### Calculated defect formation energy, maximum shift of a host atom and gap between filled and empty levels for point defects in crystals that contain selenium

Here you will find 12 point defects in crystals that contain selenium, each with its defect formation energy, maximum shift of a host atom and gap between filled and empty levels as calculated in VASP 6.6.1 at the PBE level.

```
crystal        crystal structure                                                                       defect  defect formation energy (eV)  max. shift of a host atom (Å)  gap between filled and empty levels (eV)
MgZn2SeS2                   P3m1  Mg interstitial, +1.5% biaxial strain in the (0001) plane, cell of 25 atoms                           1.5                           2.50                                     0.132
CsPt2Se3                    R-3m                                   Pt vacancy (6-fold site), cell of 23 atoms                           2.3                           0.91                                     0.812
KAg3Se2                     C2/m                         Ag vacancy (next to 7 Ag and 3 Se), cell of 35 atoms                           0.5                           0.62                                     0.000
Mg3Cd3Te2SeS3               P31m                                          Se-on-Te antisite, cell of 36 atoms                          −0.7                           0.15                                     1.053
BiSb3Te3Se3                   P1                           Sb-on-Te antisite (next to 3 Sb), cell of 30 atoms                           0.7                           0.19                                     0.000
TeSe5                         P1                                   Se vacancy (site 1 of 5), cell of 29 atoms                           1.2                           0.27                                     0.000
In4TeSeS2                      –                      Te-on-S antisite (site 1 of 2), sheet, cell of 32 atoms                           0.3                           0.10                                     1.414
Sb2Se3                         –                            Se vacancy (site 2 of 3), sheet, cell of 29 atoms                           1.3                           0.32                                     0.574
MgZn3Se2S2                  P3m1                         Se vacancy (next to 3 Mg and 1 Zn), cell of 31 atoms                           3.4                           0.37                                     1.028
Cs5AgSe3                   P-62m                            Ag-on-Cs antisite (3-fold site), cell of 27 atoms                           1.6                           0.76                                     0.898
Sn2SeS3                     Ima2                                    S vacancy (site 2 of 2), cell of 23 atoms                           1.2                           0.44                                     0.393
Bi2Se3O10                   C2/c                                   Se vacancy (4-fold site), cell of 29 atoms                           4.8                           1.65                                     0.917
```

The gap between filled and empty levels and the maximum shift of a host atom vary largely independently of each other across the table.